Comparison of crystals of space group P4/mmm that contain oxygen by formation energy, minimum optical phonon frequency and elastic constant C11

The table below lists the formation energy, minimum optical phonon frequency and elastic constant C11 of 15 crystals of space group P4/mmm that contain oxygen. All values were calculated with SevenNet-l3i5 in SevenNet.

| crystal | formation energy (eV/atom) | min. optical phonon at Γ (cm⁻¹) | C11 (GPa) |
|---|---|---|---|
| SrHf2PbO6 | -2.9533 | -91.46 | 327 |
| Sr2CaTa3O9 | -2.8296 | -87.50 | 372 |
| LaTiAl2O6 | -2.7793 | -334.62 | 280 |
| Nd2Ti2SeO5 | -2.7258 | -107.43 | 275 |
| La2ZnSiO6 | -2.7155 | -273.03 | 279 |
| LiLaTa2O6 | -2.7110 | -190.80 | 350 |
| NaLaSi2O6 | -2.6499 | -161.61 | 226 |
| La2AlRuO6 | -2.6218 | -179.41 | 248 |
| Ba2TaSnO6 | -2.5422 | 78.12 | 252 |
| CsLaSb2O7 | -1.9352 | 42.92 | 189 |
| NbGaPb2O6 | -1.7884 | -157.21 | 277 |
| KCeRu2O6 | -1.6771 | -38.03 | 290 |
| TiPbSeO2 | -1.6019 | -383.76 | 265 |
| NaYPb2O6 | -1.4384 | -145.93 | 202 |
| CaRuTeO2 | -0.8468 | -179.52 | 175 |

The elastic constant C11 spans a range from 175 GPa for CaRuTeO2 up to 372 GPa for Sr2CaTa3O9, which mark the lowest and highest values in the set. As a rough rule in this set, the higher the formation energy, the lower the elastic constant C11, with some pairs breaking the pattern. A case that breaks the pattern is KCeRu2O6. Its formation energy of -1.6771 eV/atom is higher than the -2.6499 eV/atom of NaLaSi2O6, and yet its elastic constant C11, at 290 GPa, is higher than the 226 GPa of NaLaSi2O6. Sr2CaTa3O9 and LaTiAl2O6 are almost equal in formation energy, at -2.8296 eV/atom and -2.7793 eV/atom. In elastic constant C11 they are clearly apart, at 372 GPa and 280 GPa. Negative values in this phonon table are how imaginary frequencies are listed. If one appears, the crystal is not stable in the structure given here.